# Young's modulus, lattice parameter a and minimum optical phonon frequency of crystals of space group Cmm2 that contain oxygen

For 20 crystals of space group Cmm2 that contain oxygen, the Young's modulus, lattice parameter a and minimum optical phonon frequency were computed at the MACE-MPA-0 level with MACE. The results are collected in the table.

| crystal | Young's modulus (GPa) | a (Å) | min. optical phonon at Γ (cm⁻¹) |
|---|---|---|---|
| ZrTi2Pb3O9 | 85.5 | 5.53 | 52.2 |
| Ba2CaTi3O9 | 116.7 | 5.59 | 83.5 |
| Ba3HfTi2O9 | 200.6 | 5.75 | 54.4 |
| HfSi2GeO8 | 374.1 | 6.15 | 112.6 |
| ZrSi2GeO8 | 346.4 | 6.17 | 93.5 |
| Si2GeSnO8 | 357.6 | 6.20 | 177.2 |
| ZrWGe2O8 | 240.5 | 6.52 | 87.9 |
| TiSiSn2O8 | 282.6 | 6.52 | 132.4 |
| WGe2PbO8 | 208.3 | 6.56 | 65.0 |
| Mg2Sb3AsO12 | 246.2 | 6.60 | 107.2 |
| Ti2NbVO8 | 203.7 | 6.60 | 42.8 |
| HfSiSn2O8 | 274.5 | 6.60 | 107.4 |
| SiGePb2O8 | 202.6 | 6.60 | 78.3 |
| Hf2SiSnO8 | 271.8 | 6.62 | 99.8 |
| Zr2HfSiO8 | 263.7 | 6.68 | 44.4 |
| HfTi2NbO8 | 207.1 | 6.71 | 70.8 |
| Hf2VIrO8 | 213.6 | 6.72 | 92.9 |
| Hf2VMoO8 | 210.1 | 6.76 | 80.4 |
| Hf2NbVO8 | 219.5 | 6.79 | 69.7 |
| ScHf2NbO8 | 237.9 | 6.82 | 61.2 |

Where the minimum optical phonon frequency is higher, the Young's modulus is, as a rule, higher too. This tendency is not followed by Ba2CaTi3O9 and Zr2HfSiO8. Although Ba2CaTi3O9 has the higher minimum optical phonon frequency (83.5 cm⁻¹ against 44.4 cm⁻¹), its Young's modulus is lower (116.7 GPa against 263.7 GPa). The minimum optical phonon frequency of ZrSi2GeO8 (93.5 cm⁻¹) is nearly the same as that of Hf2VIrO8 (92.9 cm⁻¹), but the Young's modulus differs clearly: 346.4 GPa against 213.6 GPa.